Summary of density and volume per atom for crystals that contain germanium

For 9 crystals that contain germanium we calculated the density and volume per atom with PBEsol, running the unnamed code, and the results are summarised below. The mean atomic mass follows from the formula alone and needs no calculation.

```
crystal                mean atomic mass (u)  density (g/cm³)  volume per atom (Å³)
SiGe5P8 (Pm)                             46            3.409                 22.23
SiGeSnCO8 (Imm2)                         30            4.224                 11.78
Zr2TiGeO8 (Cmm2)                         36            5.289                 11.27
Ge9C (R3m)                               67            5.352                 20.65
Zr2Ti2SiGe (C2/m)                        63            5.961                 17.59
GeSnTe2 (P3m1)                          112            6.467                 28.66
Ge2BiSbTe5 (Cm)                         124            6.710                 30.63
Hf4Ti2SiGeO16 (P-4m2)                    49            6.948                 11.61
GePb2C (Pmn2_1)                         125            8.524                 24.30
```

Crystals with a larger volume per atom tend to have a higher mean atomic mass as well. The tendency does not hold for SiGe5P8 against Zr2Ti2SiGe: the volume per atom is larger for SiGe5P8 (22.23 Å³ against 17.59 Å³), whereas its mean atomic mass is lower (46 u against 63 u). Of these crystals, Ge2BiSbTe5 has the largest volume per atom, at 30.63 Å³, whilst Zr2TiGeO8 has the smallest volume per atom, at 11.27 Å³. The mean volume per atom is 11.55 Å³ for the 3 crystals that contain oxygen and 24.01 Å³ for the others.